# Calculated formation energy, volume per atom and density for crystals that contain nitrogen

We calculated the formation energy, volume per atom and density of 11 crystals that contain nitrogen with PBE. The calculations were run in the unnamed plane-wave code, and the results are collected in the table below.

\begin{tabular}{lrrrr}
\hline
crystal & structure & formation energy (eV/atom) & volume per atom (Å³) & density (g/cm³) \\
\hline
ZrHfN2 & P4/nmm & -1.70 & 11.94 & 10.35 \\
Zr2CN & C2/m & -1.38 & 12.60 & 6.87 \\
Nb4WCN4 & R3m & -0.66 & 10.83 & 9.56 \\
HfTa3W2N6 & Pmm2 & -0.66 & 10.75 & 15.10 \\
Zn2SiGeN4 & P2\_1 & -0.38 & 11.73 & 5.09 \\
HfW2N3 & I4/mmm & -0.37 & 11.00 & 14.80 \\
WMo3N4 & P-3m1 & -0.32 & 10.13 & 10.82 \\
Al2In4P3N3 & Cm & -0.16 & 18.83 & 4.76 \\
AlGaInN3 & I4mm & -0.15 & 11.23 & 6.25 \\
AlGaIn3As3N2 & Cm & -0.14 & 20.78 & 5.54 \\
GaIn2N3 & P3m1 & 0.00 & 14.62 & 6.46 \\
\hline
\end{tabular}

As a rule, crystals with a larger volume per atom have a lower density, though the tendency is not strict. One exception is GaIn2N3. Its volume per atom is larger than that of Zn2SiGeN4 (14.62 Å³ against 11.73 Å³), yet its density is higher (6.46 g/cm³ against 5.09 g/cm³). GaIn2N3 has more volume per atom than Zn2SiGeN4 and is still denser. The heavier atoms of GaIn2N3, with a mean mass of 57 u compared with 36 u, account for this, since density is mean atomic mass divided by volume per atom. Nb4WCN4 and HfW2N3 have nearly the same volume per atom (10.83 Å³ and 11.00 Å³), but clearly different densities: 9.56 g/cm³ and 14.80 g/cm³. A mean volume per atom of 16.95 Å³ is found for the 3 crystals that contain aluminium, against 11.70 Å³ for all other crystals in the table.